# Calculated maximum gap near the Fermi level and maximum shift of a host atom of point defects in crystals that contain zirconium

This table contains maximum gap near the Fermi level and maximum shift of a host atom of 16 point defects in crystals that contain zirconium. The values come from PBEsol calculations run in Quantum ESPRESSO.

| crystal | crystal structure | defect | max. gap near the Fermi level (eV) | max. shift of a host atom (Å) |
|---|---|---|---|---|
| Zr2HfTiO8 | I-4 | Zr vacancy (4-fold site), cell of 23 atoms | 3.17 | 0.840 |
| Zr2SiGeO8 | I-4 | Zr vacancy (site 2 of 2), cell of 23 atoms | 3.19 | 0.474 |
| ZrTi2GeO8 | Cm | O vacancy (site 3 of 8), cell of 35 atoms | 1.71 | 0.187 |
| Sr2ZrTiO6 | I4/m | Zr-on-Ti antisite, cell of 40 atoms | 2.89 | 0.156 |
| Zr3N4 | I-43d | N vacancy, cell of 27 atoms | 0.87 | 0.162 |
| Zr2SN2 | P6_3/mmc | S vacancy, cell of 29 atoms | 0.42 | 0.059 |
| ZrTi2Pb3O9 | Cm | O vacancy (site 5 of 6), cell of 29 atoms | 1.20 | 0.264 |
| BaZr2PbO6 | Pmm2 | O vacancy (2-fold site), cell of 29 atoms | 1.50 | 0.583 |
| ZrTi3O8 | Cm | O interstitial, cell of 37 atoms | 2.39 | 0.702 |
| ZrTiO4 | Pnc2 | Zr-on-Ti antisite, cell of 24 atoms | 3.24 | 0.166 |
| ZrS2 | – | S-on-Zr antisite, sheet, cell of 36 atoms | 1.17 | 0.190 |
| ZrTiMn2O6 | R3 | O interstitial, cell of 41 atoms | 0.32 | 1.041 |
| Zr3Si3N8 | R3 | Cu interstitial, cell of 29 atoms | 2.23 | 0.274 |
| ZrO2 | P4_2/nmc | Zr interstitial, cell of 25 atoms | 1.89 | 0.205 |
| BaZrO3 | cubic perovskite | Ba vacancy, cell of 34 atoms | 3.31 | 0.149 |
| ZrHfPb2O6 | R3m | H interstitial, cell of 31 atoms | 0.87 | 0.209 |

No clear relation between maximum shift of a host atom and maximum gap near the Fermi level is seen in this table. Of all entries, the Ba vacancy in BaZrO3 shows the largest maximum gap near the Fermi level (3.31 eV) and the O interstitial in ZrTiMn2O6 the smallest (0.32 eV). The 12 crystals that contain oxygen have a mean maximum gap near the Fermi level of 2.14 eV. For the others the mean is 1.17 eV.